### Calculated electron affinity, mean nearest-neighbour distance and surface energy of films that contain tellurium

Calculations with PBEsol in GPAW provide the electron affinity, mean nearest-neighbour distance and surface energy of the 10 films that contain tellurium gathered in the table below.

| crystal | crystal structure | film | electron affinity (eV) | mean nearest-neighbour distance (Å) | surface energy (J/m²) |
|---|---|---|---|---|---|
| ZnSnTe3(11-20) | R3m | 6.3 Å | 4.987 | 2.6885 | 0.347 |
| SnPbTeSe(11-20) | R3m | 8.7 Å | 3.902 | 2.8382 | 0.323 |
| Zn2TeS(11-20) | P3m1 | 6.1 Å | 3.545 | 2.3486 | 0.288 |
| Sn2TeS(11-20) | R-3m | 8.5 Å | 3.907 | 2.7190 | 0.287 |
| CdTe(10-10) | wurtzite | 15.8 Å | 4.114 | 2.7679 | 0.249 |
| Ge4Te2SeS(010) | Cm | 4.0 Å | 4.038 | 2.5615 | 0.262 |
| MgCdTe2(11-20) | P3m1 | 4.6 Å | 3.201 | 2.7291 | 0.272 |
| Pb2TeS(11-20) | P3m1 | 8.6 Å | 3.912 | 2.8333 | 0.303 |
| Ge2SnTe2Se(11-20) | P3m1 | 4.2 Å | 4.012 | 2.6956 | 0.271 |
| Na2Li2TeSe(11-20) | R3m | 11.8 Å | 2.363 | 2.7450 | 0.278 |

The mean nearest-neighbour distances range from 2.3486 Å for Zn2TeS(11-20) up to 2.8382 Å for SnPbTeSe(11-20). If one sets the electron affinity against the mean nearest-neighbour distance, no consistent pattern emerges for these crystals.